For 11 films with (010) faces we computed the ionisation energy, electron affinity and band gap with RPBE in SIESTA, and the results are collected in the table. Before these calculations, the structures had already been relaxed with PBE.

| crystal | crystal structure | film | ionisation energy (eV) | electron affinity (eV) | band gap (eV) |
|---|---|---|---|---|---|
| Ba3Cd2As4(010) | C2/m | 4.7 Å | 2.28 | 1.65 | 0.632 |
| ScAl3Ga2N6(010) | C2/m | 8.9 Å | 4.74 | 4.45 | 0.294 |
| SiGeN2O(010) | Cm | 6.0 Å | 6.26 | 4.48 | 1.786 |
| Ge2N2O(010) | Cmc2_1 | 11.7 Å | 6.41 | 4.70 | 1.717 |
| Na3ScCl6(010) | P2_1/c | 14.4 Å | 6.71 | 3.44 | 3.274 |
| GeSnN2(010) | Ima2 | 11.7 Å | 4.20 | 3.58 | 0.625 |
| NbVO5(010) | Cm | 9.3 Å | 6.52 | 4.82 | 1.708 |
| ZrO2(010) | P2_1/c | 7.9 Å | 3.33 | 1.00 | 2.332 |
| GaCuTeSe(010) | Cc | 8.3 Å | 4.79 | 3.58 | 1.216 |
| YSc2N3(010) | C2/m | 9.9 Å | 2.36 | 1.71 | 0.640 |
| Sc2TiSiO7(010) | Cm | 8.8 Å | 6.07 | 2.28 | 3.791 |

Among these crystals, Ba3Cd2As4(010) has the lowest ionisation energy, 2.28 eV, while Na3ScCl6(010) has the highest ionisation energy, 6.71 eV. If you compare two crystals from the table, the one with the larger electron affinity usually also has the higher ionisation energy. An example that breaks the trend is ScAl3Ga2N6(010), which has a larger electron affinity than Na3ScCl6(010) (4.45 eV and 3.44 eV) but an ionisation energy that is lower (4.74 eV and 6.71 eV). The 5 crystals that contain oxygen have a mean ionisation energy of 5.72 eV, the others one of 4.18 eV.